### Calculated mean nearest-neighbour distance, effective electron mass and minimum direct gap of crystals of three elements

Using the unnamed code at the PBE level, we obtain the mean nearest-neighbour distance, effective electron mass and minimum direct gap for 12 crystals of three elements. The table below summarizes them. The formula of each crystal fixes its mean atomic mass, so this column is not a computed result.

| crystal | structure | mean atomic mass (u) | mean nearest-neighbour distance (Å) | electron mass (mₑ) | minimum direct gap (eV) |
|---|---|---|---|---|---|
| Ag3HBr2 | P-3m1 | 80.7 | 2.61 | 0.26 | 0.65 |
| Na3CuI4 | R-3m | 80.0 | 3.12 | 0.26 | 1.75 |
| Ag3SbS3 | R3c | 77.4 | 2.45 | 0.43 | 1.52 |
| MgHfO3 | Cm | 50.2 | 2.05 | 1.59 | 3.72 |
| MgCd2O3 | P3m1 | 49.5 | 2.10 | 0.11 | 0.32 |
| HgSO4 | F-43m | 49.4 | 1.60 | 0.44 | 1.68 |
| Ge3Se2O4 | C2 | 48.9 | 1.90 | 0.32 | 1.17 |
| AlGa3P4 | Amm2 | 45.0 | 2.38 | 0.26 | 1.63 |
| Si2SnC3 | Cm | 35.2 | 1.93 | 0.32 | 1.34 |
| ZrTiO4 | P2_1 | 33.8 | 1.99 | 3.84 | 2.72 |
| Sc3BN4 | Cmc2_1 | 25.2 | 1.87 | 0.73 | 1.32 |
| TiSiC2 | P-4m2 | 25.0 | 1.95 | 0.51 | 0.44 |

The table shows a general tendency for the mean nearest-neighbour distance to rise as the mean atomic mass rises. Compare HgSO4 with ZrTiO4. The mean atomic mass of HgSO4 is higher (49.4 u against 33.8 u), while its mean nearest-neighbour distance is smaller (1.60 Å against 1.99 Å). A comparison of MgHfO3 with AlGa3P4 gives one more exception. The mean atomic mass is higher for MgHfO3 (50.2 u) than for AlGa3P4 (45.0 u), but the mean nearest-neighbour distance is smaller for MgHfO3 (2.05 Å) than for AlGa3P4 (2.38 Å). For the mean nearest-neighbour distance, Na3CuI4 marks the upper end of the table at 3.12 Å, and HgSO4 marks the lower end at 1.60 Å.